Band gaps of crystals of space group P3m1 that contain nitrogen

This exercise uses 9 crystals of space group P3m1 that contain nitrogen. Their band gaps come from calculations with PBEsol0 in PySCF 2.15.1. The structures used here come from an earlier relaxation with PBEsol. The mean atomic mass is not a calculated result. It follows from the formula.

```
crystal,band gap (eV),mean atomic mass (u)
ScAlIn2N4,2.6,45
B2PN,1.7,17
InAlN2,2.7,42
ScAlN2,5.3,25
YScIn2N4,2.3,52
ScGaIn2N4,2.2,50
Al2PN,0.8,25
GaAlN2,4.8,31
ScIn2BN4,2.3,43
```

The band gap ranges from 0.8 eV for Al2PN to 5.3 eV for ScAlN2. The band gap and the mean atomic mass show no clear relation in this table.